For 9 crystals that contain germanium, this entry gives effective electron mass and band gap as obtained from SCAN calculations in GPAW. The crystal structures had been relaxed with PBE before these calculations. Only the formula is needed for the mean atomic mass, which is therefore not a result of the calculations.

| crystal | structure | electron mass (mₑ) | mean atomic mass (u) | band gap (eV) |
|---|---|---|---|---|
| SiGeO4 | F-43m | 0.48 | 27.5 | 4.8 |
| HfGeO4 | P2/c | 0.53 | 52.5 | 3.8 |
| HfGeO4 | P-4m2 | 0.27 | 52.5 | 1.3 |
| Hf2SiGeO8 | Immm | 0.41 | 48.8 | 2.1 |
| Mg2GeSnO6 | R3 | 0.33 | 33.6 | 2.8 |
| Rb2GeF6 | P-3m1 | 0.66 | 39.7 | 6.5 |
| HfGeO4 | Cmmm | 0.33 | 52.5 | 2.0 |
| MgGeN2 | P3m1 | 0.12 | 31.2 | 0.3 |
| ZrTiGe2O6 | Fm-3m | 0.29 | 38.0 | 1.8 |

In most cases, a crystal whose effective electron mass is larger also has a larger band gap. Against the trend, HfGeO4 (P2/c) combines a larger effective electron mass than SiGeO4 (0.53 mₑ versus 0.48 mₑ) with a smaller band gap (3.8 eV versus 4.8 eV). The effective electron mass ranges from 0.12 mₑ for MgGeN2 to 0.66 mₑ for Rb2GeF6.